Calculated elastic constant C44 and mean nearest-neighbour distance of elemental crystals

For 11 elemental crystals, the elastic constant C44 and mean nearest-neighbour distance given below were calculated at the PET-OMat-S level using UPET.

```
crystal,structure,C44 (GPa),mean nearest-neighbour distance (Å)
Rb,bcc,1.1,4.8939
Tl,bcc,3.0,3.4421
Na,bcc,5.6,3.6337
Ca,I4/mmm,12.9,3.7963
Bi,bcc,15.7,3.4836
Mg,I4/mmm,31.4,3.0931
Au,bcc,44.5,2.8597
Ag,bcc,51.0,2.8546
Ge,diamond,52.3,2.4978
Rh,Fd-3m,82.3,2.6617
Mn,bcc,109.9,2.4493
```

In terms of mean nearest-neighbour distance, Rb (4.8939 Å) and Mn (2.4493 Å) mark the two ends of the range. In general, the elastic constant C44 is lower where the mean nearest-neighbour distance is larger, although the trend is not strict. Ca and Tl run against this tendency. The mean nearest-neighbour distance of Ca is larger (3.7963 Å against 3.4421 Å), yet its elastic constant C44 is higher (12.9 GPa against 3.0 GPa). Ge (mean nearest-neighbour distance 2.4978 Å, elastic constant C44 52.3 GPa) and Mn (mean nearest-neighbour distance 2.4493 Å, elastic constant C44 109.9 GPa) are nearly matched in the first property and distinct in the second.